The table lists the band gaps of 7 crystals that contain lithium, as calculated at the GLLB-SC level with GPAW 26.7.0. The calculations were based on structures relaxed in advance with HSE06. The column for the mean atomic mass is given by the formula and does not depend on the calculations.

```
crystal	structure	band gap (eV)	mean atomic mass (u)
Li9BiSb2	Immm	1.5	42.91
Li8SnPbO8	Amm2	4.1	28.30
LiNbO3	R3c	6.2	29.57
Li8ZrSnO8	Amm2	6.2	21.86
Li8SiSnO8	Amm2	6.5	18.35
Li2CO3	P6_3/mcm	7.0	12.31
Li2O	Pnma	9.6	9.96
```

Crystals with a higher mean atomic mass tend to have a smaller band gap. A departure from this tendency is seen for LiNbO3 and Li8SnPbO8. Although the mean atomic mass of LiNbO3 (29.57 u) is higher than that of Li8SnPbO8 (28.30 u), its band gap is larger, at 6.2 eV against 4.1 eV. The largest band gap in the table is found for Li2O (9.6 eV), and the smallest for Li9BiSb2 (1.5 eV).

No conclusion on whether each of these crystals can be made is drawn from calculations of this kind. Some exist only on paper.